The table lists the defect formation energy and gap between filled and empty levels of 8 point defects in crystals that contain nitrogen, calculated with PBEsol in VASP.

```
crystal	crystal structure	defect	defect formation energy (eV)	gap between filled and empty levels (eV)
Al5InN6	P3m1	N vacancy (site 3 of 6), cell of 47 atoms	5.270	0.000
AlN	wurtzite	N interstitial, −0.5% biaxial strain in the (0001) plane, cell of 37 atoms	4.737	0.154
Si5GeN8	R-3m	Ge-on-Si antisite (4-fold site), cell of 28 atoms	2.028	2.466
AlGa4InN6	Cm	In-on-Ga antisite (site 4 of 4), cell of 36 atoms	1.258	1.500
Si3Ge3N8	P-6	Li interstitial, cell of 29 atoms	1.237	0.000
NiCN2	Cmcm	Ni vacancy, cell of 31 atoms	1.030	0.000
YSc2In2N5	R3m	Y-on-Sc antisite (site 2 of 2), cell of 30 atoms	0.526	0.680
Y3Sc4InN8	Pmmm	Y-on-Sc antisite, cell of 32 atoms	0.199	0.226
```

No clear trend links the gap between filled and empty levels to the defect formation energy across these crystals.

The defects carry no charge. Atoms removed or added are exchanged with the pure elements.